# Computed elastic constants C12 of crystals of three elements

For 16 crystals of three elements we calculated the elastic constants C12 with PBE in Quantum ESPRESSO, and the table collects the results. We didn't compute the mean atomic mass. It is set by the formula of each crystal.

| crystal | structure | mean atomic mass (u) | C12 (GPa) |
|---|---|---|---|
| YAl2N3 | P-3m1 | 30.8 | 130.71 |
| Ga3AlN4 | Pm-3m | 36.5 | 163.75 |
| YGa2N3 | P-3m1 | 45.1 | 124.03 |
| SrMoO3 | cubic perovskite | 46.3 | 111.65 |
| ScIn3O6 | R3 | 48.5 | 136.83 |
| YIn2N3 | P-3m1 | 60.1 | 98.15 |
| NiRuSi | half-Heusler | 62.6 | 193.76 |
| PtSn3S8 | R-3m | 67.3 | 20.66 |
| K2IBr | P4/mmm | 71.2 | 2.58 |
| Y2ZnSe4 | spinel | 79.9 | 43.17 |
| CsHgCl3 | cubic perovskite | 88.0 | 20.70 |
| Rb2IBr | P4/mmm | 94.4 | 3.54 |
| KTlBr2 | P-3m1 | 100.8 | 10.88 |
| Ga4BiSb3 | P-4m2 | 106.6 | 20.60 |
| Ta2VOs | Heusler | 150.8 | 168.95 |
| Ta2OsW | Heusler | 184.0 | 165.16 |

In this table there is no clear connection between the elastic constant C12 and the mean atomic mass. The elastic constant C12 is highest for NiRuSi (193.76 GPa) and lowest for K2IBr (2.58 GPa). The elastic constant C12 decreases steadily in YAl2N3 130.71 GPa, YGa2N3 124.03 GPa, YIn2N3 98.15 GPa, where one element steps down its group in the periodic table.